Young's modulus and formation energy of crystals of space group C2/m

The table listed the Young's modulus and formation energy of 15 crystals of space group C2/m, calculated with PET-OMat-S in UPET.

| crystal | Young's modulus (GPa) | formation energy (eV/atom) |
|---|---|---|
| Ta3CrMo2N6 | 468 | -0.74 |
| SrCaZn4P4 | 102 | -0.70 |
| Ta8Nb2C5 | 283 | -0.61 |
| Pb7TeSe6 | 56 | -0.54 |
| Hf6TaSi7 | 108 | -0.49 |
| Hf6TaB7 | 206 | -0.45 |
| Sn6Se5S | 58 | -0.43 |
| ZrVNi4 | 147 | -0.28 |
| Hf4ZnSn | 124 | -0.22 |
| CrCoB8 | 482 | -0.14 |
| In2NiAg | 73 | -0.05 |
| Fe3Co2 | 228 | -0.03 |
| FeCo2Ni | 193 | 0.00 |
| Mn2Fe3 | 197 | 0.06 |
| Cu3Ru | 163 | 0.20 |

Between the Young's modulus and the formation energy, the table revealed no consistent tendency. The Young's modulus ranged from 56 GPa for Pb7TeSe6 to 482 GPa for CrCoB8.